### On the shear modulus, volume per atom, Poisson's ratio and Debye temperature of crystals that contain silicon

The table that follows gives calculated values of shear modulus, volume per atom, Poisson's ratio and Debye temperature for 9 crystals that contain silicon. All calculations were run in UPET with PET-OMat-S.

```
crystal     structure  shear modulus (GPa)  volume per atom (Å³)  Poisson's ratio  elastic Debye temperature (K)
Mg2SiGeP4         I-4                   33                  21.9            0.290                         421.33
Hf3Ni4Si           Pm                   39                  15.0            0.384                         255.70
ZrRuSi2        Pmn2_1                   58                  15.3            0.347                         395.72
NiPt6IrSi8         Cm                   71                  14.8            0.327                         336.09
TaNi6Si4        P-6m2                   74                  12.0            0.331                         440.68
HfTiSi          P-62m                   74                  17.3            0.271                         387.40
FeSi            P2_13                  138                  11.0            0.238                         692.94
W3Si4Ge2         Fmm2                  144                  14.2            0.207                         503.23
Mo3Si4Ge2        C2/m                  146                  14.1            0.185                         615.46
```

The Poisson's ratio ranges from 0.185 for Mo3Si4Ge2 to 0.384 for Hf3Ni4Si. The table shows a general tendency for the shear modulus to decrease with increasing Poisson's ratio, even if individual crystals depart from it. The tendency is not without exceptions. Thus ZrRuSi2 has a higher Poisson's ratio than Mg2SiGeP4 (0.347 against 0.290), yet its shear modulus is higher: 58 GPa compared with 33 GPa. Taken together, the 3 crystals that contain nickel reach a mean Poisson's ratio of 0.347. For the remaining crystals the mean is 0.256.